Calculations with LDA in VASP 6.6.1 yield the band gaps for 8 crystals of space group P2_1/m. These values make up the table. Before these calculations, the structures were relaxed with PBEsol. The column of mean atomic masses is taken from the formulas rather than computed.

\begin{tabular}{lrr}
\hline
crystal & band gap (eV) & mean atomic mass (u) \\
\hline
SrSO3 & 4.291 & 34 \\
Si2GeN4 & 3.641 & 26 \\
PbSO3 & 3.218 & 57 \\
Ge2SnN4 & 1.156 & 46 \\
NiPdSiGe & 0.000 & 66 \\
TiMo2 & 0.000 & 80 \\
FeCo & 0.000 & 57 \\
Al2CuAu & 0.000 & 79 \\
\hline
\end{tabular}

Crystals with a larger band gap tend to have a lower mean atomic mass. One exception is SrSO3. Its band gap of 4.291 eV exceeds the 3.641 eV of Si2GeN4, but its mean atomic mass (34 u) is higher than that of Si2GeN4 (26 u).